### Table of Young's moduli, crystals that contain potassium

Calculations with PBE in ABINIT gave Young's moduli for 6 crystals that contain potassium. The results are listed below. The mean atomic mass comes from the formula, not from the calculations.

\begin{tabular}{lrrr}
\hline
crystal & structure & mean atomic mass (u) & Young's modulus (GPa) \\
\hline
KCl & rock salt & 37.3 & 23.34 \\
K2HfCl6 & Fm-3m & 52.2 & 14.53 \\
K2IBr & P4/mmm & 71.2 & 13.54 \\
K5AuSb2 & R-3m & 79.5 & 16.41 \\
CsKICl & R3m & 83.6 & 14.20 \\
Rb2KBi & F-43m & 104.8 & 13.48 \\
\hline
\end{tabular}

A higher mean atomic mass mostly goes with a lower Young's modulus. K5AuSb2 does not follow this. Its mean atomic mass is higher than that of K2HfCl6, 79.5 u against 52.2 u. Yet its Young's modulus is higher: 16.41 GPa against 14.53 GPa.